Here we look at 6 point defects in crystals that contain silicon. For each one, the table gives the distance to the site's neighbours, substitution energy and change in volume per atom as calculated with MACE-MPA-0+D3(BJ) using MACE.

```
crystal      crystal structure                      defect  mean distance to neighbours (Å)  substitution energy (eV)  change in volume (%)
Ti4Pt4SiGe3               Amm2  Hf-doped, cell of 24 atoms                           2.6163                      -0.3                 1.274
IrSi                     P2_13  Fe-doped, cell of 32 atoms                           2.6312                       0.2                -0.880
CdCuAgSiS4                 I-4  Tl-doped, cell of 32 atoms                           2.7412                       1.0                 1.284
SiS2                      Ibam   P-doped, cell of 36 atoms                           2.1845                       1.8                 0.534
ThSiO4                I4_1/amd  La-doped, cell of 48 atoms                           2.4813                       2.6                 0.643
Si3Ge3N8                    Pm   C-doped, cell of 28 atoms                           1.8068                       2.7                 0.979
```

A quick scan shows that the substitution energy ranges from -0.3 eV for Hf-doped Ti4Pt4SiGe3 up to 2.7 eV for C-doped Si3Ge3N8. Next, compare distance to the site's neighbours and substitution energy. In this table, a larger distance to the site's neighbours usually goes along with a lower substitution energy. Not every pair follows it. Compare Tl-doped CdCuAgSiS4 and Hf-doped Ti4Pt4SiGe3: the distance to the site's neighbours of Tl-doped CdCuAgSiS4 is 2.7412 Å, that of Hf-doped Ti4Pt4SiGe3 is 2.6163 Å, but for the substitution energy we find 1.0 eV for Tl-doped CdCuAgSiS4 and -0.3 eV for Hf-doped Ti4Pt4SiGe3, so the substitution energy of Tl-doped CdCuAgSiS4 is higher.

All defects here are neutral. Their energies refer to atoms exchanged with the pure elements.